Computed density and volume per atom for a set of crystals of four elements

We compute the density and volume per atom of 11 crystals of four elements with PET-OMat-S, using UPET, and collect the results in the table below. We obtain the mean atomic mass from the chemical formula, not from the calculations.

| crystal | density (g/cm³) | mean atomic mass (u) | volume per atom (Å³) |
|---|---|---|---|
| Fe2NiPdB2 (Fmm2) | 8.49 | 49.7 | 9.73 |
| Sc2AlBN4 (Pm) | 3.77 | 23.0 | 10.11 |
| Ca2LiRuO6 (I4/m) | 4.16 | 28.4 | 11.35 |
| Ta3Nb3C2N4 (Pm) | 10.53 | 75.1 | 11.85 |
| VFeCoGe (F-43m) | 8.33 | 59.6 | 11.88 |
| Sr2TiTaO6 (P4/mmm) | 6.41 | 50.0 | 12.95 |
| CoNiPtW (Pmmm) | 15.72 | 124.1 | 13.11 |
| Pt5RuSiGe2 (Pm) | 14.89 | 138.9 | 15.49 |
| Al5SbAs3P (Imm2) | 3.52 | 51.2 | 24.20 |
| InCuTeS (Cc) | 5.39 | 84.5 | 26.05 |
| Sc2GeTe3Se (Imm2) | 5.25 | 89.2 | 28.21 |

The mean atomic mass and the volume per atom follow a common trend: where the mean atomic mass is higher, the volume per atom is usually larger too. Ta3Nb3C2N4 and Sr2TiTaO6 illustrate a departure: the mean atomic mass is 75.1 u for Ta3Nb3C2N4 and 50.0 u for Sr2TiTaO6, but the volume per atom of Ta3Nb3C2N4 (11.85 Å³) is smaller than that of Sr2TiTaO6 (12.95 Å³). The volume per atom ranges from 9.73 Å³ for Fe2NiPdB2 to 28.21 Å³ for Sc2GeTe3Se. The results do not establish that every crystal here can be made, and some are known only from calculations.